### Results for point defects in crystals that contain carbon: distance to the site's neighbours and change in volume per atom

Computed values of the distance to the site's neighbours and change in volume per atom are given for 14 point defects in crystals that contain carbon. We used MACE-MPA-0 within MACE.

| crystal | crystal structure | defect | mean distance to neighbours (Å) | change in volume (%) |
|---|---|---|---|---|
| CO2 | Ima2 | 12.5% P | 1.89 | 18.095 |
| Ti2Si3C5 | Cm | N-doped, cell of 30 atoms | 1.93 | -0.938 |
| Si4GeC3 | P-43m | 6.25% Al | 2.11 | 0.450 |
| CuCSN | R3m | 12.5% Cd | 2.12 | 3.816 |
| MnCO3 | R-3c | Ni-doped, cell of 40 atoms | 2.14 | -1.890 |
| LiH3C3N3ClO3 | R3m | Se-doped, cell of 56 atoms | 2.15 | 3.773 |
| Zr2Al4C5 | R-3m | 25% Sn | 2.21 | 5.422 |
| Hf2Ta3C5 | I4/mmm | 20% O | 2.27 | -0.031 |
| TaC | rock salt | Sn-doped, cell of 32 atoms | 2.27 | 1.398 |
| Hf2Nb2CN3 | Pm | 8.33% O, −0.75% biaxial strain in the (001) plane | 2.33 | 0.310 |
| Zr4Ta3VC4N4 | P3m1 | Bi-doped, cell of 32 atoms | 2.47 | 2.938 |
| ZrHfC2 | P4/mmm | P-doped, cell of 32 atoms | 2.48 | 2.133 |
| CsY2AsC | P4mm | 25% Ca, +1% biaxial strain in the (001) plane | 2.58 | 0.247 |
| SnGeSiC | P6_3mc | In-doped, cell of 32 atoms | 2.61 | 1.139 |

The distance to the site's neighbours reaches its maximum of 2.61 Å for In-doped SnGeSiC. Its minimum, 1.89 Å, belongs to CO2 with 12.5% P. We find no clear trend between the distance to the site's neighbours and the change in volume per atom. We separate the 3 crystals that contain oxygen from the rest. Their mean distance to the site's neighbours is 2.06 Å, against 2.31 Å for the others.